Table of formation energy, density of states near the Fermi level and mean nearest-neighbour distance for crystals that contain boron

For 11 crystals that contain boron, we calculated the formation energy, density of states near the Fermi level and mean nearest-neighbour distance with PBE, using VASP, and gathered the results in the table. The mean atomic mass is simply worked out from the formula, not calculated like the other properties.

| crystal | structure | formation energy (eV/atom) | DOS within 0.2 eV of the Fermi level (states/eV per atom) | mean nearest-neighbour distance (Å) | mean atomic mass (u) |
|---|---|---|---|---|---|
| B3SbN2 | I-4m2 | 0.096 | 0.21 | 1.7613 | 30.4 |
| MnFeB2 | Amm2 | −0.448 | 0.54 | 1.9790 | 33.1 |
| Y2AlBN4 | Pmm2 | −0.793 | 0.03 | 1.8477 | 34.0 |
| CoNiB2 | I-4m2 | −0.316 | 0.32 | 1.9352 | 34.8 |
| AlFe3B | Pm-3m | −0.147 | 0.71 | 2.0664 | 41.1 |
| Ni2B | I4/mcm | −0.291 | 0.63 | 2.1328 | 42.7 |
| ScTaB4 | Pmmm | −0.886 | 0.11 | 2.0136 | 44.9 |
| CoPdB2 | I-4m2 | −0.153 | 0.30 | 1.9876 | 46.7 |
| CdCo4PbB4 | Cmmm | 0.014 | 0.65 | 2.0979 | 59.9 |
| CoPtB2 | I-4m2 | −0.088 | 0.28 | 1.9968 | 68.9 |
| InB2Sb3 | P3m1 | 0.385 | 0.37 | 2.4049 | 83.6 |

- InB2Sb3 has the largest mean nearest-neighbour distance in the table, at 2.4049 Å, and B3SbN2 the smallest, at 1.7613 Å.
- A larger mean nearest-neighbour distance mostly comes with a higher mean atomic mass.
- Ni2B and CoPtB2 go against this trend. Ni2B has the larger mean nearest-neighbour distance (2.1328 Å against 1.9968 Å), yet its mean atomic mass is lower, at 42.7 u against 68.9 u.
- A further case involves AlFe3B and CoPdB2: although AlFe3B has the larger mean nearest-neighbour distance, 2.0664 Å to the 1.9876 Å of CoPdB2, the mean atomic mass of AlFe3B is lower, 41.1 u against 46.7 u.
- Swap one element for the next one down its group, and the mean nearest-neighbour distance goes up every time: CoNiB2 1.9352 Å, CoPdB2 1.9876 Å, CoPtB2 1.9968 Å.